### Mean nearest-neighbour distance and Debye temperature in a set of crystals of four elements

For 9 crystals of four elements, I calculated mean nearest-neighbour distance and Debye temperature with PET-OMAD-S in UPET 0.3.1, and the table collects them.

| crystal | mean nearest-neighbour distance (Å) | elastic Debye temperature (K) |
|---|---|---|
| ZnGa2SnN4 (Pm) | 1.96 | 507.0 |
| SiGe3Sn2N8 (R-3m) | 1.97 | 686.5 |
| HfTiW2O8 (Pmma) | 1.99 | 431.4 |
| Zr3HfWC5 (R3m) | 2.28 | 598.6 |
| Mg2AlAgSe4 (I-42m) | 2.47 | 225.4 |
| Zr2Hf2CN3 (C2/m) | 2.26 | 549.6 |
| CaZnSbF (P4/nmm) | 2.54 | 255.9 |
| Al2InSbP2 (P3m1) | 2.47 | 298.5 |
| AlGaCu2Se4 (I-4) | 2.40 | 272.5 |

Mostly, the crystals with a larger mean nearest-neighbour distance show a lower Debye temperature. An exception shows up with Zr3HfWC5, whose mean nearest-neighbour distance of 2.28 Å is larger than that of ZnGa2SnN4 (1.96 Å). Its Debye temperature, 598.6 K, is nonetheless higher than the 507.0 K of ZnGa2SnN4. Splitting the table, the 3 crystals that contain aluminium average 265.5 K in Debye temperature, and the others 504.8 K. Of all entries, SiGe3Sn2N8 shows the highest Debye temperature, 686.5 K, and Mg2AlAgSe4 the lowest, 225.4 K.

Some of the crystals listed exist only on paper, and calculations of this kind do not settle whether all of them can be made.